For 15 crystals of space group Pmm2, we calculate the shear modulus and bulk modulus with PET-MAD-S 1.6, running the calculations in UPET, and collect the results in the table below.

```json
[
  {"crystal": "AlGa3Sb3P", "shear modulus (GPa)": 34.41, "bulk modulus (GPa)": 55.89},
  {"crystal": "Ti3MoSi3Ge", "shear modulus (GPa)": 69.83, "bulk modulus (GPa)": 129.73},
  {"crystal": "Al2Ga2SbAs3", "shear modulus (GPa)": 36.77, "bulk modulus (GPa)": 62.58},
  {"crystal": "TaRuP2", "shear modulus (GPa)": 92.75, "bulk modulus (GPa)": 200.70},
  {"crystal": "Zn2Cd2TeSe3", "shear modulus (GPa)": 20.54, "bulk modulus (GPa)": 50.12},
  {"crystal": "Mg3CdTe3Se", "shear modulus (GPa)": 13.56, "bulk modulus (GPa)": 38.09},
  {"crystal": "AlGaInN3", "shear modulus (GPa)": 96.23, "bulk modulus (GPa)": 178.50},
  {"crystal": "In4As3P", "shear modulus (GPa)": 25.26, "bulk modulus (GPa)": 57.74},
  {"crystal": "NbV3C2N2", "shear modulus (GPa)": 208.89, "bulk modulus (GPa)": 279.74},
  {"crystal": "In4SbAsN2", "shear modulus (GPa)": 28.03, "bulk modulus (GPa)": 78.70},
  {"crystal": "Hg4SeS3", "shear modulus (GPa)": 12.59, "bulk modulus (GPa)": 51.74},
  {"crystal": "Cu3AsP", "shear modulus (GPa)": 27.72, "bulk modulus (GPa)": 97.84},
  {"crystal": "MgZnTeSe", "shear modulus (GPa)": 19.99, "bulk modulus (GPa)": 46.23},
  {"crystal": "InAgAu2", "shear modulus (GPa)": 15.20, "bulk modulus (GPa)": 82.35},
  {"crystal": "CuAg2Sn", "shear modulus (GPa)": 23.49, "bulk modulus (GPa)": 90.59}
]
```

Where the bulk modulus is higher, the shear modulus tends to be higher too. With a bulk modulus of 82.35 GPa, InAgAu2 outranks AlGa3Sb3P at 55.89 GPa. Its shear modulus, however, comes out lower: 15.20 GPa for InAgAu2 against 34.41 GPa for AlGa3Sb3P. Cu3AsP and Al2Ga2SbAs3 break the pattern too. Cu3AsP has the higher bulk modulus, 97.84 GPa against 62.58 GPa, yet its shear modulus of 27.72 GPa is lower than the 36.77 GPa of Al2Ga2SbAs3. Among the crystals, 3 contain nitrogen. Their mean shear modulus is 111.05 GPa, against 32.68 GPa for all the others. Between Hg4SeS3, at 12.59 GPa, and NbV3C2N2, at 208.89 GPa, lie the shear moduli of all the other crystals.